Using SevenNet 0.13.0 with SevenNet-0+D3(BJ), we computed bulk modulus, Debye temperature and mean nearest-neighbour distance for 7 crystals that contain chlorine. The values follow.

| crystal | structure | bulk modulus (GPa) | elastic Debye temperature (K) | mean nearest-neighbour distance (Å) |
|---|---|---|---|---|
| Rb2K3Cl5 | C2/m | 22.33 | 210.44 | 3.27 |
| KCl | rock salt | 21.22 | 253.33 | 3.13 |
| Cs2GePbCl6 | Fm-3m | 26.51 | 166.23 | 2.90 |
| Bi4S4I3Cl | Pm | 22.33 | 127.74 | 2.80 |
| BaLiCl3 | cubic perovskite | 39.45 | 266.08 | 2.63 |
| Bi4BrCl3O4 | Amm2 | 47.20 | 221.53 | 2.58 |
| Li3Cl2F | I4/mmm | 33.66 | 453.48 | 2.13 |

Values of bulk modulus run from 21.22 GPa (KCl) up to 47.20 GPa (Bi4BrCl3O4). A larger mean nearest-neighbour distance mostly goes with a lower bulk modulus. This does not hold for Rb2K3Cl5 and KCl. Although Rb2K3Cl5 has the larger mean nearest-neighbour distance (3.27 Å against 3.13 Å), its bulk modulus of 22.33 GPa is higher than the 21.22 GPa of KCl.